### Calculated mean nearest-neighbour distance, density and electronic permittivity of crystals of space group Cmm2

For 7 crystals of space group Cmm2, the mean nearest-neighbour distance, density and electronic permittivity were calculated with PBEsol using the unnamed plane-wave code and are given below. No calculation is involved in the mean atomic mass, which is given by the formula of each crystal.

| crystal | mean nearest-neighbour distance (Å) | density (g/cm³) | electronic relative permittivity | mean atomic mass (u) |
|---|---|---|---|---|
| Ta2MoO8 | 1.88 | 6.42 | 6.15 | 53.3 |
| Mg2TaSb3O12 | 1.99 | 6.38 | 4.42 | 43.7 |
| TaCu3Se2S2 | 2.34 | 5.89 | 7.02 | 74.2 |
| Zr2TiSiO8 | 1.89 | 4.94 | 5.50 | 32.2 |
| Nb2MoO8 | 1.85 | 4.45 | 6.12 | 37.3 |
| Cs3Rb3I2BrCl3 | 3.52 | 4.18 | 3.12 | 91.3 |
| Cs3Rb3IBr2Cl3 | 3.47 | 4.14 | 3.06 | 87.3 |

The mean nearest-neighbour distance ranges from 1.85 Å for Nb2MoO8 to 3.52 Å for Cs3Rb3I2BrCl3. A higher mean atomic mass is in general accompanied by a larger mean nearest-neighbour distance. The tendency is not followed by Ta2MoO8 and Mg2TaSb3O12. Although the mean atomic mass of Ta2MoO8 is higher (53.3 u against 43.7 u), its mean nearest-neighbour distance is smaller than that of Mg2TaSb3O12 (1.88 Å against 1.99 Å). The ability to make all of these crystals is not demonstrated by such calculations, and some of them are known only on paper.